**Results for crystals that contain calcium: band gaps on the k-point mesh**

We calculated the band gaps on the k-point mesh of 13 crystals that contain calcium. The calculations used r2SCAN and were run in VASP. Before these calculations, the structures had been relaxed with PBE+U. A gap below 0.1 eV counts as zero. The formula alone gives the mean atomic mass. No calculation was needed for it.

| crystal | mean atomic mass (u) | gap on the k-point mesh (eV) |
|---|---|---|
| Ca3NiIrO7 (I4mm) | 40.3 | 0.0 |
| Ca3NdMn2O8 (P4mm) | 35.9 | 0.0 |
| Ca2MnRuO6 (P2_1/c) | 33.2 | 0.0 |
| CaVCo3O8 (R-3m) | 30.4 | 0.3 |
| Ca2CoMoO6 (I4/m) | 33.1 | 0.6 |
| Ca2FeOsO6 (P2_1/c) | 42.2 | 1.0 |
| SrCa4Fe2O8 (I4/mmm) | 32.5 | 1.1 |
| Ca6CrCo3O12 (R32) | 30.1 | 1.1 |
| CaFe2Si4O12 (C2) | 24.0 | 2.0 |
| Ca2CoAs2O8 (C2/m) | 32.1 | 2.0 |
| CaV2Ni2O8 (R-3) | 29.8 | 2.3 |
| K2CaFeF7 (Imma) | 27.9 | 2.8 |
| CaVAlO5 (P3_121) | 24.7 | 2.8 |

Ca6CrCo3O12 and CaV2Ni2O8 are close in mean atomic mass, at 30.1 u and 29.8 u. In band gap on the k-point mesh they are far apart, at 1.1 eV and 2.3 eV. In general, a higher mean atomic mass goes with a smaller band gap on the k-point mesh. Ca2FeOsO6 and Ca2MnRuO6 break the tendency. With 42.2 u, Ca2FeOsO6 has a higher mean atomic mass than Ca2MnRuO6, which has 33.2 u. Yet the band gap on the k-point mesh of Ca2FeOsO6, 1.0 eV, is larger than that of Ca2MnRuO6, 0.0 eV. SrCa4Fe2O8 and CaVCo3O8 form one more exception. The mean atomic mass is higher for SrCa4Fe2O8 (32.5 u) than for CaVCo3O8 (30.4 u). The band gap on the k-point mesh, however, is larger for SrCa4Fe2O8. It is 1.1 eV, compared with 0.3 eV for CaVCo3O8. Not every crystal here is known to exist. Some are only hypothetical, and the calculations cannot tell which can be made.